Calculated ionisation energy, electron affinity, mean nearest-neighbour distance and minimum direct gap for films with (11-20) faces

Here are ionisation energy, electron affinity, mean nearest-neighbour distance and minimum direct gap for 14 films with (11-20) faces. None of these are measured. They were calculated with PBE in Quantum ESPRESSO.

| crystal | crystal structure | film | ionisation energy (eV) | electron affinity (eV) | mean nearest-neighbour distance (Å) | minimum direct gap (eV) |
|---|---|---|---|---|---|---|
| AlN(11-20) | – | 11 Å, Al at the surface | 5.766 | 2.817 | 1.8625 | 2.9 |
| YScO3(11-20) | P3m1 | 5.3 Å | 4.318 | 1.591 | 2.0455 | 2.9 |
| NaYO2(11-20) | R-3m | 3.4 Å | 4.321 | 1.717 | 2.1177 | 2.6 |
| ZnHgSe2(11-20) | P3m1 | 4.2 Å | 5.823 | 3.903 | 2.4552 | 1.9 |
| Zn4CdSe5(11-20) | R3m | 6.2 Å | 5.693 | 3.938 | 2.4538 | 1.8 |
| CdSiSbN(11-20) | P3m1 | 3.9 Å | 4.889 | 3.267 | 1.9993 | 1.8 |
| AlInP2(11-20) | R3m | 8.1 Å | 5.532 | 4.023 | 2.4042 | 1.7 |
| Al2InP3(11-20) | P3m1 | 8.0 Å | 5.594 | 4.135 | 2.3824 | 1.6 |
| Pb2SeS(11-20) | R-3m | 8.6 Å | 4.752 | 3.421 | 2.7896 | 1.4 |
| Cs2PtI3Cl3(11-20) | R3m | 16.1 Å | 5.994 | 4.787 | 2.7636 | 1.2 |
| GaCuS2(11-20) | P3m1 | 7.6 Å | 5.143 | 4.325 | 2.2576 | 0.8 |
| BePdF6(11-20) | R-3 | 4.8 Å | 9.379 | 8.704 | 1.7010 | 0.7 |
| LiBiO3(11-20) | R-3c | 5.5 Å | 6.970 | 6.548 | 1.9993 | 0.4 |
| Sc3AlN4(11-20) | R-3m | 7.8 Å | 3.380 | 3.093 | 2.0793 | 0.3 |

The highest ionisation energy in the table belongs to BePdF6(11-20). The lowest belongs to Sc3AlN4(11-20). Ionisation energy and electron affinity tend to go together. Where the ionisation energy is higher, the electron affinity is usually larger too.

AlN(11-20) and GaCuS2(11-20) are one exception. The ionisation energy of AlN(11-20) is higher (5.766 eV against 5.143 eV). But its electron affinity is smaller (2.817 eV against 4.325 eV). A further exception is ZnHgSe2(11-20) compared with Al2InP3(11-20). ZnHgSe2(11-20) has a higher ionisation energy (5.823 eV vs. 5.594 eV), but its electron affinity is smaller (3.903 eV vs. 4.135 eV).